Crystals of space group Fm-3m that contain oxygen compared by lattice parameter a, effective electron mass, effective hole mass and minimum direct gap

This table covers 6 crystals of space group Fm-3m that contain oxygen. The lattice parameter a, effective electron mass, effective hole mass and minimum direct gap shown for each were calculated with PBEsol, with CP2K 2026.2 as the code.

| crystal | a (Å) | electron mass (mₑ) | hole mass (mₑ) | minimum direct gap (eV) |
|---|---|---|---|---|
| Ba2TiSnO6 | 8.182 | 0.443 | 1.095 | 2.6 |
| Ba2ZrHfO6 | 8.364 | 0.469 | 1.162 | 3.2 |
| KLaTi2O6 | 7.787 | 0.503 | 1.172 | 1.7 |
| Ca2ZrTiO6 | 7.969 | 0.549 | 1.200 | 2.4 |
| Ba2VInO6 | 8.146 | 2.030 | 1.226 | 1.8 |
| Ba2MgSO6 | 7.874 | 0.299 | 1.360 | 0.9 |

The lattice parameter a is largest for Ba2ZrHfO6 (8.364 Å) and smallest for KLaTi2O6 (7.787 Å). Broadly speaking, the crystals whose lattice parameter a is larger are also the ones whose minimum direct gap is larger. For Ba2VInO6 against Ca2ZrTiO6 it works the other way: the larger lattice parameter a belongs to Ba2VInO6 (8.146 Å against 7.969 Å), but the minimum direct gap of Ba2VInO6 is smaller (1.8 eV against 2.4 eV).